### Table of outward shift of the neighbours, defect formation energy and density of states near the Fermi level for point defects in crystals that contain aluminium

This section reports outward shift of the neighbours, defect formation energy and density of states near the Fermi level of 8 point defects in crystals that contain aluminium, computed with r2SCAN in the unnamed plane-wave code.

```
crystal    crystal structure                                                                   defect  mean outward shift of neighbours (Å)  defect formation energy (eV)  DOS within 0.4 eV of the Fermi level (states/eV per atom)
TiV3Al2C2               P3m1                         Al-on-V antisite (site 1 of 3), cell of 32 atoms                                  0.05                         1.665                                                        0.5
Ti4Al2WC3                R3m                               Ti vacancy (site 4 of 4), cell of 39 atoms                                  0.05                         5.414                                                        0.4
AlCuAg                  Imm2                                      Al-on-Cu antisite, cell of 27 atoms                                  0.02                         0.475                                                        0.2
AlNi7                  Fm-3m                             Ni vacancy (next to 12 Ni), cell of 31 atoms                                 -0.02                         1.522                                                        0.9
Al10WMo                 P312                               Al vacancy (site 5 of 5), cell of 35 atoms                                 -0.02                         2.249                                                        0.3
AlCu                    C2/m              Cu-on-Al antisite (next to 5 Al and 6 Cu), cell of 30 atoms                                 -0.03                         0.989                                                        0.2
V3Al2WC2                P3m1                                              W vacancy, cell of 31 atoms                                 -0.07                         1.816                                                        0.5
AlGaSbP                  R3m  Ga vacancy, −2.25% biaxial strain in the (0001) plane, cell of 27 atoms                                 -0.17                         2.699                                                        0.2
```

Of the crystals listed, the Ti vacancy in Ti4Al2WC3 has the highest defect formation energy, at 5.414 eV, and the Al-on-Cu antisite in AlCuAg the lowest, at 0.475 eV. No clear dependence of the defect formation energy on the density of states near the Fermi level can be read from the table. A mean defect formation energy of 3.160 eV is found for the 3 crystals that contain tungsten, and one of 1.470 eV for the rest. The defects are neutral. Their energies refer to atoms exchanged with the pure elements.